This table holds density and mean nearest-neighbour distance of 12 crystals of space group P2, all worked out by calculation in UPET 0.3.1 with PET-OMAD-S.

| crystal | density (g/cm³) | mean nearest-neighbour distance (Å) |
|---|---|---|
| Ti2Al5Ag | 4.4 | 2.73 |
| ZnCd5SeS5 | 4.9 | 2.45 |
| HfTi3Si6Ge2 | 6.0 | 2.58 |
| TaAl2PO8 | 6.0 | 1.78 |
| HfSi2SnO8 | 6.1 | 1.83 |
| ZrTaNbSi6 | 6.6 | 2.58 |
| TaAl2SbO8 | 6.7 | 1.90 |
| ZnHgS2 | 7.0 | 2.37 |
| YScTa2O8 | 7.2 | 1.96 |
| TaNbIn2O8 | 7.2 | 1.96 |
| CdCuW2O8 | 7.9 | 1.89 |
| CuAu3Sn2Sb2 | 10.8 | 2.73 |

Knowing the mean nearest-neighbour distance of a crystal in this table says little about its density. The density ranges from 4.4 g/cm³ for Ti2Al5Ag to 10.8 g/cm³ for CuAu3Sn2Sb2.